This covers 13 crystals of four elements. The density of states near the Fermi level and mean nearest-neighbour distance in the table were all obtained from LDA calculations in SIESTA 5.4.2.

| crystal | structure | DOS within 0.2 eV of the Fermi level (states/eV per atom) | mean nearest-neighbour distance (Å) |
|---|---|---|---|
| Pt2Ir2SiGe3 | Pm | 0.152 | 2.4431 |
| BaCd2SbP | P3m1 | 0.031 | 2.7980 |
| TaWCN | P3m1 | 0.100 | 2.1754 |
| Mn6SiSnC2 | P4/mmm | 0.725 | 2.0250 |
| InAuIN | R3m | 0.361 | 2.5127 |
| Ge2SnPb3C2 | P3m1 | 0.331 | 2.4840 |
| Ba2TaBiO6 | P4/mmm | 0.094 | 2.2324 |
| ReWTe2S2 | P-6m2 | 0.372 | 2.5650 |
| Zr2TiTaSi4 | Pmm2 | 0.448 | 2.5966 |
| Si4Ge4PbC | R3m | 0.232 | 2.2913 |
| NbWSe2S2 | P3m1 | 0.464 | 2.4675 |
| HfNiRuSi2 | Cccm | 0.410 | 2.3757 |
| Al3SbPN | P3m1 | 0.237 | 2.1713 |

Of all the crystals listed, BaCd2SbP has the largest mean nearest-neighbour distance and Mn6SiSnC2 the smallest mean nearest-neighbour distance: 2.7980 Å and 2.0250 Å, respectively. Comparing the density of states near the Fermi level with the mean nearest-neighbour distance across the table, there is no clear pattern.